Crystals that contain tin: effective hole mass and band gap

This brief covers 11 crystals that contain tin. The effective hole mass and band gap in the table come from my PBEsol+U calculations in SIESTA 5.4.2. Structures had been relaxed with PBEsol prior to these runs. Mean atomic masses come from the chemical formulas and are not part of the computed results.

```
crystal	structure	hole mass (mₑ)	band gap (eV)	mean atomic mass (u)
HfTiSn2O6	P4/mmm	0.3	1.5	55.98
BaTi2SnO6	Pmm2	0.6	1.5	44.78
TiSnPb2O6	P4mm	0.7	1.8	67.70
HfTiSn2Pb4O12	I4mm	0.8	2.1	74.23
TiSnPb2O6	P4/mmm	0.5	2.1	67.70
HfSnPb2O6	I4mm	0.6	2.3	80.76
Li8SnO6	P6_3cm	2.0	2.4	18.01
TiSnPb2O6	Imm2	0.6	2.5	67.70
ZrSnO4	Pc	2.4	2.9	45.66
Hf2SiSnO8	I-4m2	3.1	3.5	52.65
Si3SnO8	C2	3.8	3.5	27.58
```

Si3SnO8 has the largest effective hole mass here (3.8 mₑ), while HfTiSn2O6 has the smallest (0.3 mₑ). As a rule, the band gap is larger where the effective hole mass is larger, with some exceptions.

HfTiSn2Pb4O12 and TiSnPb2O6 (Imm2) do not fit the tendency. With 0.8 mₑ against 0.6 mₑ, HfTiSn2Pb4O12 has the larger effective hole mass, while its band gap of 2.1 eV is smaller than the 2.5 eV of TiSnPb2O6 (Imm2). The 6 crystals that contain titanium have a mean effective hole mass of 0.6 mₑ. The others average 2.4 mₑ.